**Computed values of density and mean nearest-neighbour distance for crystals of space group Fm-3m**

For 12 crystals of space group Fm-3m, the density and mean nearest-neighbour distance were computed at the PET-OMat-S level with UPET 0.3.1. The results are collected in the table. Some of these crystals exist only on paper, and calculations of this kind do not show whether all of them can be made.

```json
[
  {"crystal": "TiMoPb2O6", "density (g/cm³)": 8.328, "mean nearest-neighbour distance (Å)": 2.1599},
  {"crystal": "Ba2ZnOsO6", "density (g/cm³)": 7.544, "mean nearest-neighbour distance (Å)": 2.1633},
  {"crystal": "Ba2ZrHfO6", "density (g/cm³)": 7.085, "mean nearest-neighbour distance (Å)": 2.2776},
  {"crystal": "LaF3", "density (g/cm³)": 6.457, "mean nearest-neighbour distance (Å)": 2.5387},
  {"crystal": "NaLaSn2O6", "density (g/cm³)": 6.085, "mean nearest-neighbour distance (Å)": 2.2053},
  {"crystal": "Cs2NaMoF6", "density (g/cm³)": 4.494, "mean nearest-neighbour distance (Å)": 2.3583},
  {"crystal": "Cs2NaMnF6", "density (g/cm³)": 4.346, "mean nearest-neighbour distance (Å)": 2.2647},
  {"crystal": "Rb2AgBiBr6", "density (g/cm³)": 4.323, "mean nearest-neighbour distance (Å)": 3.0777},
  {"crystal": "Cs2SnBr6", "density (g/cm³)": 4.001, "mean nearest-neighbour distance (Å)": 2.9527},
  {"crystal": "Rb2ScAgBr6", "density (g/cm³)": 3.950, "mean nearest-neighbour distance (Å)": 2.9334},
  {"crystal": "Cs2RbAsBr6", "density (g/cm³)": 3.575, "mean nearest-neighbour distance (Å)": 3.0399},
  {"crystal": "Cs2PbCl6", "density (g/cm³)": 3.568, "mean nearest-neighbour distance (Å)": 2.8546}
]
```

Crystals with a higher density tend to have a smaller mean nearest-neighbour distance. An exception is formed by Rb2AgBiBr6 and Cs2PbCl6: the density of Rb2AgBiBr6 (4.323 g/cm³) is higher than that of Cs2PbCl6 (3.568 g/cm³), yet its mean nearest-neighbour distance (3.0777 Å) is larger than that of Cs2PbCl6 (2.8546 Å). The mean nearest-neighbour distance is 2.2647 Å for Cs2NaMnF6 and 3.0777 Å for Rb2AgBiBr6, a clear difference, even though the density is almost the same (4.346 g/cm³ and 4.323 g/cm³).